Listed here are 9 arsenic-doped crystals with their distance to the site's neighbours and change in volume per atom. The values were calculated with PET-MAD-S 1.6, using UPET.

```
crystal    crystal structure                                                                 defect  mean distance to neighbours (Å)  change in volume (%)
Na2Ge2Se5               Cmcm                                             As-doped, cell of 36 atoms                            2.320                 -0.24
ZnTe             zinc blende                                             As-doped, cell of 32 atoms                            2.405                 -1.41
Si3Ge                  P-4m2                                             As-doped, cell of 32 atoms                            2.430                 -0.11
Si                      Cmcm                                             As-doped, cell of 36 atoms                            2.438                  0.16
SiGe                      P1                                             As-doped, cell of 48 atoms                            2.446                  0.05
SiGe9                    R3m                                             As-doped, cell of 40 atoms                            2.493                  0.39
Hg4Se3S                 P3m1                                             As-doped, cell of 32 atoms                            2.550                  0.64
Ru                       hcp                                             As-doped, cell of 36 atoms                            2.704                  0.22
Zr2SN2                  C2/m  As-doped, +2.4% biaxial strain in the (11-20) plane, cell of 35 atoms                            3.227                  0.36
```

In this table the largest change in volume per atom belongs to As-doped Hg4Se3S (0.64 %) and the smallest to As-doped ZnTe (-1.41 %). There is a general tendency for the change in volume per atom to be larger in crystals with a larger distance to the site's neighbours.

Compared with As-doped SiGe9, As-doped Ru has the larger distance to the site's neighbours (2.704 Å against 2.493 Å) and yet the smaller change in volume per atom (0.22 % against 0.39 %). Another exception concerns As-doped Zr2SN2 and As-doped Hg4Se3S. Of the two, As-doped Zr2SN2 has the larger distance to the site's neighbours, 3.227 Å as opposed to 2.550 Å, whereas its change in volume per atom is smaller: 0.36 % for As-doped Zr2SN2 and 0.64 % for As-doped Hg4Se3S. Close agreement in distance to the site's neighbours between As-doped ZnTe and As-doped Si3Ge (2.405 Å against 2.430 Å) is not matched in change in volume per atom, where the values are -1.41 % and -0.11 %.